The formation energy and band gap shown in the table for 10 crystals that contain chlorine are not measured but computed, using PBEsol as implemented in GPAW 26.7.0. The mean atomic mass given in the table is not a result of the calculations but follows directly from the chemical formula.

```
crystal	structure	formation energy (eV/atom)	mean atomic mass (u)	band gap (eV)
K4BiAsCl12	R-3m	-1.32	48.09	0.00
Cs2CdSnBr3Cl3	Pmmm	-1.45	84.30	0.00
ZnCdAsCl	R3m	-0.39	72.04	0.00
Cs2Pb2I3Cl3	Pmmm	-1.36	116.73	1.28
NaAgCl2	P-3m1	-1.13	50.44	1.46
Rb3CrCl6	I4/mmm	-1.63	52.11	1.50
Cs4Pb4Br11Cl	Pm	-1.44	113.74	2.75
CsCdCl3	R-3m	-1.56	70.33	2.96
K3Br2Cl	P3m1	-1.88	52.09	4.30
CaCl2	Pnnm	-2.46	36.99	5.38
```

As a tendency, the crystals whose band gap is larger show a lower formation energy, even if a few do not fit. A counterexample is provided by NaAgCl2, whose band gap of 1.46 eV is larger than the 0.00 eV of Cs2CdSnBr3Cl3, while its formation energy (−1.13 eV/atom) is nevertheless higher than the −1.45 eV/atom of Cs2CdSnBr3Cl3. Grouping the table in two, the 3 crystals that contain cadmium reach a mean formation energy of −1.13 eV/atom, and the other crystals one of −1.60 eV/atom.

As a rule, band gaps obtained with PBEsol come out smaller than measured values.